The following table lists 11 films with (11-20) faces together with their work function, surface energy and mean nearest-neighbour distance, values that were obtained from PBE calculations carried out in Quantum ESPRESSO 7.5.

| crystal | crystal structure | film | work function (eV) | surface energy (J/m²) | mean nearest-neighbour distance (Å) |
|---|---|---|---|---|---|
| TaMoCN(11-20) | P3m1 | 8.8 Å | 3.934 | 2.49 | 2.11 |
| NaCrSeS(11-20) | R3m | 3.7 Å | 4.026 | 0.43 | 2.47 |
| TiAl2CoNi2(11-20) | P3m1 | 6.2 Å | 4.554 | 1.80 | 2.45 |
| TiNb2MoN4(11-20) | P-6m2 | 7.3 Å | 3.655 | 2.42 | 2.09 |
| FeNi(11-20) | R-3m | 8.8 Å | 4.288 | 2.22 | 2.45 |
| SnP(11-20) | P-3m1 | 6.2 Å | 4.360 | 0.39 | 2.42 |
| TiMoN2(11-20) | P-6m2 | 7.2 Å | 4.037 | 2.57 | 2.07 |
| Zr3MoN4(11-20) | P-6m2 | 6.2 Å | 3.602 | 1.80 | 2.12 |
| AlCu(11-20) | WC type | 8.4 Å | 4.122 | 1.09 | 2.50 |
| LiCoO2(11-20) | R-3m | 4.3 Å | 4.410 | 2.07 | 1.89 |
| NbMoCN(11-20) | P6_3mc | 5.9 Å | 3.793 | 2.77 | 2.07 |

- In most cases, a crystal whose mean nearest-neighbour distance is larger than that of another has the lower surface energy of the two, though some pairs depart from this pattern.
- The comparison between TaMoCN(11-20) and LiCoO2(11-20) does not fit this picture. The mean nearest-neighbour distance of TaMoCN(11-20) is 2.11 Å, larger than the 1.89 Å of LiCoO2(11-20), but the surface energy of TaMoCN(11-20) is higher, at 2.49 J/m² compared with 2.07 J/m².
- NaCrSeS(11-20) and TiAl2CoNi2(11-20) share almost the same mean nearest-neighbour distance (2.47 Å as against 2.45 Å), and yet the surface energy of NaCrSeS(11-20), 0.43 J/m², stands clearly apart from the 1.80 J/m² of TiAl2CoNi2(11-20).